## Films with (0001) faces compared by surface energy and mean nearest-neighbour distance

This table covers 13 films with (0001) faces. Their surface energy and mean nearest-neighbour distance were calculated in UPET at the PET-OMAD-S level.

\begin{tabular}{lrrrr}
\hline
crystal & crystal structure & film & surface energy (J/m²) & mean nearest-neighbour distance (Å) \\
\hline
Ti3Ag(0001) & P6\_3/mmc & 9.6 Å & 1.78 & 2.7971 \\
Pt2Si3(0001) & P6\_3/mmc & 18.0 Å & 1.30 & 2.4336 \\
SiO2(0001) & P3\_121 & 10.9 Å & 2.34 & 1.5989 \\
TiC(0001) & P6\_3/mmc & 8.6 Å & 1.93 & 2.0561 \\
HgSn3(0001) & P6\_3/mmc & 11.0 Å & 0.35 & 3.2193 \\
TaSiGe(0001) & P3\_212 & 11.1 Å & 1.97 & 2.5941 \\
Cu(0001) & P6\_3/mmc & 6.2 Å & 1.64 & 2.5069 \\
RbMo3Te3(0001) & P6\_3/m & 6.9 Å & 0.79 & 2.8004 \\
NbMo2(0001) & CdI2 type & 14.0 Å & 3.22 & 2.6533 \\
Ru(0001) & hcp & 6.4 Å & 2.88 & 2.5669 \\
Ag(0001) & P6\_3/mmc & 4.7 Å & 0.97 & 2.8592 \\
BaPb3(0001) & R-3m & 14.3 Å & 0.34 & 3.3437 \\
SrIn3(0001) & P6\_3/mmc & 10.0 Å & 0.55 & 3.1983 \\
\hline
\end{tabular}

Broadly, a larger mean nearest-neighbour distance goes with a lower surface energy in this set. Despite a mean nearest-neighbour distance of 2.6533 Å, larger than the 2.4336 Å of Pt2Si3(0001), NbMo2(0001) has a surface energy of 3.22 J/m², which is higher than the 1.30 J/m² of Pt2Si3(0001). In this set, the surface energy is highest for NbMo2(0001) (3.22 J/m²) and lowest for BaPb3(0001) (0.34 J/m²).